Calculations with r2SCAN, run in VASP, provide the density, formation energy and mean nearest-neighbour distance of the 9 crystals that contain silicon listed below.

| crystal | structure | density (g/cm³) | formation energy (eV/atom) | mean nearest-neighbour distance (Å) |
|---|---|---|---|---|
| HfSiO4 | Ima2 | 3.0 | -3.242 | 1.715 |
| NaSr2SiI | P4mm | 2.7 | -0.698 | 3.050 |
| TaNbWSi6 | I4mm | 8.2 | -0.363 | 2.634 |
| Si4GeC5 | I-4m2 | 3.8 | -0.215 | 1.898 |
| CoNiMoSi6 | Imm2 | 5.1 | -0.212 | 2.329 |
| Si22SnC | P1 | 2.6 | 0.072 | 2.261 |
| Si5SnAs8 | Pm | 4.2 | 0.109 | 2.374 |
| NiSi | rock salt | 5.5 | 0.113 | 2.352 |
| SiP2C | P2_1 | 2.9 | 0.451 | 1.871 |

The mean nearest-neighbour distance and the formation energy show no evident connection across these crystals.